Shear modulus and band gap of crystals that contain carbon: calculated values

The following table holds the shear modulus and band gap of 13 crystals that contain carbon. The values come from calculations in tblite with GFN1-xTB. The calculations do not determine the mean atomic mass, which the formula gives.

| crystal | mean atomic mass (u) | shear modulus (GPa) | band gap (eV) |
|---|---|---|---|
| Ge7C (P-43m) | 65 | 36.43 | 0.00 |
| Si3Ge2SnC2 (P3m1) | 47 | 38.67 | 0.00 |
| Si3PbC4 (Cm) | 42 | 105.95 | 2.53 |
| GeC (wurtzite) | 42 | 109.14 | 2.98 |
| Si9GePb2C12 (P3m1) | 37 | 116.69 | 2.19 |
| Si5SnC2 (Amm2) | 35 | 37.83 | 0.00 |
| Si4GeSnC4 (P3m1) | 35 | 81.67 | 0.00 |
| Si3GeSnC5 (C222_1) | 34 | 115.55 | 2.04 |
| Si4SnC5 (I-4m2) | 29 | 119.69 | 1.82 |
| TiSi3C4 (P-4m2) | 23 | 85.69 | 0.76 |
| TiSi4C5 (P3m1) | 22 | 98.18 | 0.56 |
| LiCdC12 (P6/mmm) | 19 | 67.43 | 0.00 |
| Si2CN4 (P2_1/m) | 18 | 109.67 | 3.64 |

Si4SnC5 shows the highest shear modulus in the table, 119.69 GPa. The lowest shear modulus, 36.43 GPa, belongs to Ge7C. In most cases, a higher shear modulus goes with a larger band gap. Si4SnC5 and GeC depart from this tendency. The shear modulus of Si4SnC5 is higher (119.69 GPa against 109.14 GPa), but its band gap is smaller (1.82 eV against 2.98 eV).